Notes on crystals of space group P-43m: mean nearest-neighbour distance, elastic constant C12 and elastic constant C44

This table gives the mean nearest-neighbour distance, elastic constant C12 and elastic constant C44 of 17 crystals of space group P-43m. The values are results of calculations with PET-OMAD-S in UPET 0.3.1.

| crystal | mean nearest-neighbour distance (Å) | C12 (GPa) | C44 (GPa) |
|---|---|---|---|
| Cd3HgTe4 | 2.81 | 35.5 | 18 |
| AlGa3Bi4 | 2.74 | 32.5 | 24 |
| AlIn3Sb4 | 2.73 | 32.1 | 29 |
| Ga3InSb4 | 2.68 | 36.7 | 33 |
| Mg3Sb2P4 | 2.63 | 44.4 | 5 |
| Mg4TeSe3 | 2.61 | 38.2 | 16 |
| Al3InAs4 | 2.49 | 49.4 | 42 |
| GaIn3P4 | 2.44 | 52.9 | 42 |
| Al4AsP3 | 2.38 | 60.6 | 53 |
| Y3GaN4 | 2.12 | 111.1 | 37 |
| GaB3P4 | 2.04 | 87.0 | 112 |
| Sc3GaN4 | 2.03 | 127.3 | 66 |
| B4SbP3 | 2.01 | 84.7 | 129 |
| Si5C3 | 1.99 | 109.2 | 135 |
| Ga3InN4 | 1.99 | 131.3 | 114 |
| InB3N4 | 1.71 | 184.7 | 179 |
| B4PN3 | 1.66 | 153.7 | 278 |

The elastic constant C12 spans a range from 32.1 GPa for AlIn3Sb4 to 184.7 GPa for InB3N4. Crystals with a larger mean nearest-neighbour distance tend to have a lower elastic constant C12. The rule is not strict. Not every pair follows this. Y3GaN4 has a mean nearest-neighbour distance of 2.12 Å, and B4SbP3 one of 2.01 Å. The elastic constant C12 of Y3GaN4 is higher, however, at 111.1 GPa compared with 84.7 GPa.